For 16 crystals that contain chlorine, the maximum atomic spin moment, band gap and density were calculated with PBEsol, using VASP 6.6.1, and are given below.

```
crystal                   max. spin moment of an atom (μB)  band gap (eV)  density (g/cm³)
Cs2GdAgCl6 (Fm-3m)                                   6.761           1.93              4.1
Na2Mn3P2Cl2 (C2/c)                                   3.085           0.00              3.6
NdClO (Cmme)                                         2.825           0.26              6.2
Cs6ZnFeCl10 (I-42m)                                  3.360           0.00              3.5
Mn3NCl3 (Pm-3m)                                      4.184           0.00              4.2
MgCrPCl (Pmm2)                                       3.524           0.00              2.7
KFeCl3 (Pnma)                                        3.496           0.00              3.0
FeCl3 (ReO3 type)                                    3.534           0.62              2.6
Cs6ZnCuCl10 (I-42m)                                  0.502           0.00              3.6
VClF3 (cubic perovskite)                             1.676           0.00              4.0
LiMnCl3 (R-3)                                        4.417           1.91              2.8
Cs2TiPCl (P-6m2)                                     1.238           0.00              3.5
LaPrCl6 (P-6)                                        1.914           0.18              4.1
CaNiCl5 (C2/c)                                       0.174           0.00              3.0
Cs2MnCl6 (Fm-3m)                                     2.833           1.44              3.4
CsCoCl3 (R-3m)                                       2.476           0.00              4.0
```

The calculated density was highest for NdClO (6.2 g/cm³) and lowest for FeCl3 (2.6 g/cm³). The maximum atomic spin moment and the density appeared unrelated across the table. Of the crystals in the table, 3 contain iron. Their density averaged 3.0 g/cm³, whereas the others averaged 3.8 g/cm³.